**Calculated values of elastic constant C44, bulk modulus, shear modulus and density across crystals of three elements**

Below we give the elastic constant C44, bulk modulus, shear modulus and density for 9 crystals of three elements, as calculated with PET-OMAD-S in UPET 0.3.1.

| crystal | C44 (GPa) | bulk modulus (GPa) | shear modulus (GPa) | density (g/cm³) |
|---|---|---|---|---|
| In2Pt8P (P4/mmm) | 54.15 | 212.51 | 60 | 17.558 |
| W2SiC (P-6m2) | 241.14 | 281.11 | 158 | 13.713 |
| TiZnAg2 (Heusler) | 72.79 | 118.40 | 32 | 8.705 |
| GaIn2N3 (P-3m1) | 96.76 | 181.46 | 91 | 8.192 |
| Hg5Te4Se (R3m) | 9.71 | 42.13 | 11 | 7.901 |
| LiInGe (half-Heusler) | 35.06 | 45.71 | 31 | 5.186 |
| LuYAl6 (P4/mmm) | 61.88 | 70.51 | 57 | 4.776 |
| Si7Ge3Sn4 (R3m) | 19.94 | 63.21 | 26 | 4.355 |
| NaAlS2 (I-42d) | 21.34 | 34.07 | 14 | 2.122 |

A higher bulk modulus mostly goes with a higher shear modulus in this set. The trend does not hold for In2Pt8P and GaIn2N3. Although the bulk modulus of In2Pt8P is higher (212.51 GPa against 181.46 GPa), its shear modulus is lower (60 GPa against 91 GPa). With 281.11 GPa, W2SiC reaches the highest bulk modulus of the set. NaAlS2 marks the other end with 34.07 GPa.